**Calculated mean nearest-neighbour distance, maximum zone-centre phonon frequency without LO shift and minimum optical phonon frequency of crystals that contain aluminium**

We begin with a table of 12 crystals that contain aluminium, giving the mean nearest-neighbour distance, maximum zone-centre phonon frequency without LO shift and minimum optical phonon frequency of each as calculated with PET-OMat-S in the program UPET.

```
crystal,structure,mean nearest-neighbour distance (Å),"max. phonon at Γ, no LO shift (cm⁻¹)",min. optical phonon at Γ (cm⁻¹)
VAlO3,cubic perovskite,1.971,842.60,-274.96
LuAlN2,I4_1/amd,2.050,628.70,-239.77
Y2Sc5AlN8,C222,2.246,688.82,-75.66
Al5Cu4Ir3,Cmm2,2.433,384.97,-72.03
Al2CoNi,Cmmm,2.481,371.23,145.61
Al2Ga3As5,R3m,2.486,366.03,43.28
AlGaCu,half-Heusler,2.504,248.91,178.32
Al3NiRh2,P-3m1,2.552,321.95,150.24
Al4RhRu3,Im-3m,2.600,343.93,107.44
AlFeNiAg,F-43m,2.615,264.13,120.98
TiTaAl2,I4/mmm,2.836,305.70,112.50
CaMg2Al2,Cm,2.843,345.86,95.37
```

Looking down the minimum optical phonon frequency column, the values run from -274.96 cm⁻¹ for VAlO3 up to 178.32 cm⁻¹ for AlGaCu. The maximum zone-centre phonon frequency without LO shift and the minimum optical phonon frequency broadly move in opposite directions: the crystals with a higher maximum zone-centre phonon frequency without LO shift are, for the most part, those with a lower minimum optical phonon frequency. Compare Al2CoNi with Al4RhRu3. The maximum zone-centre phonon frequency without LO shift of Al2CoNi is higher (371.23 cm⁻¹ against 343.93 cm⁻¹), while its minimum optical phonon frequency is higher (145.61 cm⁻¹ against 107.44 cm⁻¹). Of the crystals listed, 3 contain nickel. Their mean minimum optical phonon frequency is 138.94 cm⁻¹, against -13.95 cm⁻¹ for the others. Before going further, check the phonon frequencies in the table for negative values. By convention these denote imaginary frequencies, which show that the structure is not stable as it stands.